Calculated outward shift of the neighbours, maximum shift of a host atom and defect formation energy of point defects in crystals that contain gold

The table below summarises the outward shift of the neighbours, maximum shift of a host atom and defect formation energy of 12 point defects in crystals that contain gold. All values were obtained from PET-MAD-S 1.6 calculations performed in UPET 0.3.1.

<table>
<tr><th>crystal</th><th>crystal structure</th><th>defect</th><th>mean outward shift of neighbours (Å)</th><th>max. shift of a host atom (Å)</th><th>defect formation energy (eV)</th></tr>
<tr><td>TlAuP2</td><td>R3m</td><td>Au vacancy, cell of 27 atoms</td><td>-0.74</td><td>2.378</td><td>-1.1</td></tr>
<tr><td>AuSnAs</td><td>C2</td><td>Sn vacancy, cell of 35 atoms</td><td>-0.44</td><td>1.366</td><td>1.6</td></tr>
<tr><td>La2Au5Pd5</td><td>P-3m1</td><td>Au vacancy (8-fold site), cell of 35 atoms</td><td>-0.15</td><td>0.308</td><td>0.6</td></tr>
<tr><td>In3Au2Sb</td><td>R3m</td><td>Au vacancy (next to 7 In and 1 Sb), +2% biaxial strain in the (0001) plane, cell of 23 atoms</td><td>-0.15</td><td>0.264</td><td>0.8</td></tr>
<tr><td>CdAuSn2</td><td>P-3m1</td><td>Au-on-Cd antisite, cell of 36 atoms</td><td>-0.09</td><td>0.143</td><td>0.0</td></tr>
<tr><td>Cu3Au</td><td>Cu3Au type</td><td>Au vacancy, cell of 31 atoms</td><td>-0.08</td><td>0.081</td><td>1.7</td></tr>
<tr><td>Au</td><td>I4/mmm</td><td>Au vacancy, +1.6% biaxial strain in the (001) plane, cell of 26 atoms</td><td>-0.06</td><td>0.058</td><td>0.5</td></tr>
<tr><td>Ag2AuIr</td><td>Pmm2</td><td>Ir-on-Au antisite, cell of 32 atoms</td><td>-0.04</td><td>0.096</td><td>0.5</td></tr>
<tr><td>Ag3Au</td><td>P-6m2</td><td>Au-on-Ag antisite (next to 12 Ag), cell of 36 atoms</td><td>0.01</td><td>0.007</td><td>-0.1</td></tr>
<tr><td>Ga2Au</td><td>antifluorite</td><td>Ga-on-Au antisite, cell of 24 atoms</td><td>0.02</td><td>0.025</td><td>0.2</td></tr>
<tr><td>CdAuSb</td><td>half-Heusler</td><td>Sb vacancy, cell of 23 atoms</td><td>0.07</td><td>0.183</td><td>0.8</td></tr>
<tr><td>MgAu</td><td>CsCl type</td><td>Au-on-Mg antisite, cell of 32 atoms</td><td>0.09</td><td>0.089</td><td>2.1</td></tr>
</table>

The outward shift of the neighbours is largest for the Au-on-Mg antisite in MgAu, at 0.09 Å, and smallest for the Au vacancy in TlAuP2, at -0.74 Å. In broad terms, the maximum shift of a host atom tends to be smaller where the outward shift of the neighbours is larger. Comparing the Sb vacancy in CdAuSb with the Au vacancy in Cu3Au illustrates a departure from the trend. With an outward shift of the neighbours of 0.07 Å against -0.08 Å, the Sb vacancy in CdAuSb might be expected to follow the pattern, yet its maximum shift of a host atom of 0.183 Å is larger than the 0.081 Å found for the Au vacancy in Cu3Au. Only neutral defects are considered, and their energies correspond to atoms being exchanged with the pure elements.